Computed density of states near the Fermi level, lattice parameter a and density in a set of crystals of space group R3m that contain carbon

Listed here are 16 crystals of space group R3m that contain carbon together with their density of states near the Fermi level, lattice parameter a and density. The values were computed with rev-vdW-DF2 in VASP.

| crystal | DOS within 0.2 eV of the Fermi level (states/eV per atom) | a (Å) | density (g/cm³) |
|---|---|---|---|
| SiSn2C | 0.408 | 3.621 | 5.7 |
| BeSnTeC | 0.567 | 3.192 | 6.1 |
| ZrSiSnC | 0.544 | 3.152 | 5.9 |
| TiTaCN | 0.341 | 3.084 | 10.2 |
| Sn2C3 | 0.156 | 3.147 | 6.3 |
| Si3GeSnC3 | 0.240 | 3.094 | 4.6 |
| Si3GeC6 | 0.170 | 2.816 | 3.7 |
| SiSnC2 | 0.101 | 3.321 | 5.2 |
| GeSnPbC | 0.211 | 4.058 | 7.0 |
| MoGeSnC | 0.891 | 3.127 | 6.9 |
| Pt2Si3Sn2C3 | 0.214 | 3.226 | 8.3 |
| Ge2C3 | 0.130 | 2.907 | 5.3 |
| GeSn3C6 | 0.180 | 3.036 | 6.3 |
| Si3Ge2Sn2C3 | 0.152 | 3.320 | 4.9 |
| NbSiC2 | 0.554 | 3.159 | 4.7 |
| TaSi4SnC4 | 0.346 | 3.089 | 6.0 |

The density of states near the Fermi level ranges from 0.101 states/eV per atom for SiSnC2 to 0.891 states/eV per atom for MoGeSnC. The values of the density of states near the Fermi level and of the density appear unrelated in this table. With a density of states near the Fermi level of 0.341 states/eV per atom, TiTaCN is close to TaSi4SnC4 (0.346 states/eV per atom). The density of the two is nonetheless quite different, 10.2 g/cm³ for TiTaCN and 6.0 g/cm³ for TaSi4SnC4.